## Results for films with (100) faces: ionisation energy, surface energy and electron affinity

The table lists ionisation energy, surface energy and electron affinity for 11 films with (100) faces. We compute all values with PBEsol in the unnamed code.

| crystal | crystal structure | film | ionisation energy (eV) | surface energy (J/m²) | electron affinity (eV) |
|---|---|---|---|---|---|
| MgZn4O5(100) | I-4 | 3.6 Å | 6.378 | 1.8 | 4.898 |
| Cu2GeTeS2(100) | Imm2 | 7.8 Å | 4.987 | 0.4 | 4.801 |
| Bi2Se3(100) | Pnma | 11.7 Å | 5.293 | 0.1 | 4.350 |
| Ga2O3(100) | Pbcn | 7.4 Å | 6.608 | 1.2 | 4.126 |
| Cs2NbCuSe4(100) | Fddd | 5.7 Å | 3.892 | 0.8 | 3.655 |
| LuCrO3(100) | Pnma | 11.0 Å | 4.005 | 1.7 | 3.589 |
| Hf2N2O(100) | C2/m | 4.4 Å | 4.871 | 2.0 | 3.241 |
| Lu4S5O(100) | C2 | 19.6 Å | 5.593 | 0.7 | 3.239 |
| KAuS(100) | Cmcm | 15.7 Å | 4.389 | 0.2 | 2.478 |
| Y2O3(100) | C2/m | 4.5 Å | 5.086 | 1.3 | 1.928 |
| Sc2GaN3(100) | Cmc2_1 | 16.1 Å | 2.951 | 1.6 | 1.896 |

The surface energy does not follow the ionisation energy in any clear way here.